Point defects in crystals that contain tungsten and their substitution energy and density of states near the Fermi level

Listed here are 18 point defects in crystals that contain tungsten with their substitution energy and density of states near the Fermi level. The values come from calculations with PBEsol, run in GPAW.

```
crystal    crystal structure                                                               defect  substitution energy (eV)  DOS within 0.4 eV of the Fermi level (states/eV per atom)
TiAl2W3C2               P3m1                                           Mo-doped, cell of 32 atoms                     -0.43                                                       0.45
WSi2                  I4/mmm    Ti-doped, +2% biaxial strain in the (001) plane, cell of 27 atoms                     -0.43                                                       0.21
WN                   WC type                                            C-doped, cell of 36 atoms                     -0.36                                                       0.48
W4Mo                    R-3m                                           Nb-doped, cell of 35 atoms                     -0.33                                                       0.50
WB4                     Immm  Mo-doped, +1.5% biaxial strain in the (001) plane, cell of 30 atoms                     -0.26                                                       0.11
W3MoSi8                 P2/m                                           Ta-doped, cell of 24 atoms                     -0.12                                                       0.19
Ti2Al9W               P4/mmm                                           Ga-doped, cell of 24 atoms                     -0.01                                                       0.59
TaW                     P2/m                                           Nb-doped, cell of 32 atoms                      0.02                                                       0.73
Ti2WSi6                 C222                                           Zr-doped, cell of 36 atoms                      0.34                                                       0.30
TiWSi4                  F222                                           Zr-doped, cell of 36 atoms                      0.36                                                       0.34
TaNbWSi6                  P2                                           Ga-doped, cell of 36 atoms                      0.42                                                       0.31
WSiC2                   P3m1                                            B-doped, cell of 36 atoms                      0.78                                                       0.27
ZrWC2                   R-3m                                           Nb-doped, cell of 28 atoms                      1.07                                                       0.32
TaW3C4                  Pmm2                                            B-doped, cell of 32 atoms                      1.10                                                       0.39
WMoN2               P6_3/mmc                                            S-doped, cell of 32 atoms                      2.26                                                       0.41
Nb4WCN4                 P3m1                                            S-doped, cell of 40 atoms                      2.37                                                       0.26
Hf3Al2WC2               P3m1                                           Si-doped, cell of 32 atoms                      2.54                                                       0.34
WSiGe                     Cm                                           Bi-doped, cell of 36 atoms                      3.49                                                       0.22
```

No clear relation between substitution energy and density of states near the Fermi level appears in this table. Of the crystals listed, Nb-doped TaW has the highest density of states near the Fermi level, 0.73 states/eV per atom, and Mo-doped WB4 the lowest, 0.11 states/eV per atom. Averaged over the 7 crystals that contain silicon, the density of states near the Fermi level is 0.26 states/eV per atom, against 0.42 states/eV per atom for the rest. Defect energies are given for neutral defects, with atoms exchanged with the pure elements.